Results: mean nearest-neighbour distance and elastic constant C44 of crystals of space group P-6m2

This section reports the mean nearest-neighbour distance and elastic constant C44 of 12 crystals of space group P-6m2. The values were calculated with UPET 0.3.1, using PET-MAD-S 1.6.

| crystal | mean nearest-neighbour distance (Å) | C44 (GPa) |
|---|---|---|
| Cs3BrCl2 | 3.52 | 9 |
| RbSr2AsI2 | 3.35 | 14 |
| Rb3BrCl2 | 3.33 | 7 |
| K4PCl | 3.19 | 9 |
| Al2In3Ag3 | 2.85 | 8 |
| MgZnGeSb2 | 2.65 | 3 |
| Hf6AlSiC4 | 2.36 | 130 |
| Ti4AlInC2 | 2.32 | 105 |
| ZrTaNb2N4 | 2.21 | 171 |
| Ta2MoN3 | 2.20 | 130 |
| NbW2CN2 | 2.20 | 178 |
| Sc2AgGeN4 | 2.04 | 70 |

In general, the mean nearest-neighbour distance is smaller where the elastic constant C44 is higher. This does not hold for RbSr2AsI2 compared with MgZnGeSb2. With a higher elastic constant C44, 14 GPa versus 3 GPa, RbSr2AsI2 nonetheless has a larger mean nearest-neighbour distance, 3.35 Å versus 2.65 Å. For ZrTaNb2N4 and Sc2AgGeN4, the tendency is not followed either. ZrTaNb2N4 is found to have the higher elastic constant C44 of the two (171 GPa and 70 GPa, respectively), whereas the mean nearest-neighbour distance calculated for ZrTaNb2N4 (2.21 Å) is larger than that calculated for Sc2AgGeN4 (2.04 Å). The mean nearest-neighbour distances range from 2.04 Å for Sc2AgGeN4 to 3.52 Å for Cs3BrCl2.